My calculations with PBE+D3(BJ) in CP2K gave the density and lattice parameter a of the 11 crystals of space group P31m shown in the table. I did not calculate the mean atomic mass, since it can be worked out from the chemical formula alone.

| crystal | density (g/cm³) | mean atomic mass (u) | a (Å) |
|---|---|---|---|
| Cd3Te2Se | 5.66 | 112 | 7.8293 |
| Cd3Te2S | 5.50 | 104 | 7.7172 |
| Hg6Te3SeS2 | 7.62 | 144 | 7.7065 |
| Cd6Te3SeS2 | 5.44 | 100 | 7.6470 |
| Al3Ga3Sb3As2P | 4.56 | 70 | 7.1687 |
| Al3Ga3Sb3AsP2 | 4.41 | 66 | 7.1215 |
| AlGa2In3As3P3 | 4.71 | 69 | 7.0540 |
| Si5PbC6 | 5.11 | 35 | 5.4979 |
| Al2GaB3P3N3 | 3.50 | 24 | 5.4712 |
| Si5SnC6 | 4.13 | 28 | 5.4562 |
| Si5GeC6 | 3.74 | 24 | 5.3602 |

The lattice parameter a ranges from 5.3602 Å for Si5GeC6 to 7.8293 Å for Cd3Te2Se. When I compared the lattice parameter a with the mean atomic mass, a larger lattice parameter a was most of the time linked to a higher mean atomic mass. For Cd3Te2Se and Hg6Te3SeS2, the relation is reversed. The lattice parameter a of Cd3Te2Se is larger (7.8293 Å against 7.7065 Å), but its mean atomic mass is lower (112 u against 144 u).